## Computed ionisation energy, electron affinity and band gap for a set of films with (110) faces

The 20 films with (110) faces below are listed with their ionisation energy, electron affinity and band gap, computed by PBE in CP2K. All calculations use structures previously relaxed with PBEsol.

```
crystal         crystal structure    film  ionisation energy (eV)  electron affinity (eV)  band gap (eV)
LiF(110)                rock salt  15.6 Å                   7.322                    0.98           6.35
NaLiCl2(110)               P4/mmm   8.1 Å                   6.784                    1.37           5.41
ScTaO4(110)                I4_1md   4.8 Å                   7.978                    3.62           4.36
NaI(110)                rock salt   4.5 Å                   5.803                    2.30           3.50
YNbO4(110)                   C2/c   9.5 Å                   5.274                    1.81           3.46
CaV2O6(110)                  C2/m   6.8 Å                   7.516                    4.66           2.85
SnSiO4(110)                C222_1  10.2 Å                   8.581                    6.11           2.47
SiS2(110)                   I-42d  13.6 Å                   6.734                    4.28           2.45
In2Si2O7(110)                C2/m  15.6 Å                   7.262                    4.86           2.41
ZnS(110)              zinc blende   5.7 Å                   5.983                    3.58           2.40
Zn2SiO4(110)                I-42d   9.9 Å                   7.712                    5.45           2.26
GaAgTe2(110)                I-42d   4.4 Å                   5.231                    3.40           1.84
GeSe2(110)                  I-42d  12.2 Å                   5.879                    4.47           1.41
GaAlP2(110)                 I-42d   7.7 Å                   5.591                    4.27           1.32
YSc3InN5(110)                I4mm   4.6 Å                   3.242                    2.36           0.88
Sc4GaN5(110)                 C2/m   8.9 Å                   3.470                    2.62           0.86
HgTe(110)             zinc blende   6.9 Å                   4.765                    3.95           0.81
Pb2TeSe(110)               Pmc2_1  12.7 Å                   4.516                    3.81           0.70
CsRbPt3S4(110)               Fmm2   5.5 Å                   3.340                    3.07           0.27
PdPtS2(110)                  Pmm2  12.1 Å                   5.293                    5.08           0.21
```

Of the crystals listed, SnSiO4(110) has the highest ionisation energy (8.581 eV) and YSc3InN5(110) the lowest (3.242 eV). The table shows a broad positive relation between band gap and ionisation energy: a larger band gap usually accompanies a higher ionisation energy. A deviation: NaI(110) has band gap 3.50 eV and ionisation energy 5.803 eV, while Zn2SiO4(110) has band gap 2.26 eV and ionisation energy 7.712 eV. Although the band gap of NaI(110) is larger, its ionisation energy is lower.